For 6 films that contain niobium, the table gives the mean nearest-neighbour distance and surface energy. These values come from calculations with PET-OMat-S, carried out in UPET.

| crystal | crystal structure | film | mean nearest-neighbour distance (Å) | surface energy (J/m²) |
|---|---|---|---|---|
| Hf2TaNbC4(010) | C2/m | 4.8 Å | 2.197 | 3.33 |
| TaNbN2(010) | Pmm2 | 13.2 Å | 2.183 | 2.64 |
| NbS(11-20) | WC type | 9.8 Å | 2.507 | 1.05 |
| Ti3NbN4(11-20) | R-3m | 4.5 Å | 2.070 | 2.53 |
| NbCo3(10-10) | P6_3/mmc | 9.0 Å | 2.444 | 2.47 |
| Nb4Sn3(101) | I4/mmm | 10.6 Å | 2.828 | 1.56 |

If we compare the surface energy with the mean nearest-neighbour distance, the one generally rises as the other falls, though not in every case. The tendency does not always hold. For Hf2TaNbC4(010) the surface energy is 3.33 J/m², for Ti3NbN4(11-20) it is 2.53 J/m². The mean nearest-neighbour distance of Hf2TaNbC4(010) is 2.197 Å, which is larger than the 2.070 Å of Ti3NbN4(11-20). The highest surface energy in the table belongs to Hf2TaNbC4(010), at 3.33 J/m², and the lowest to NbS(11-20), at 1.05 J/m².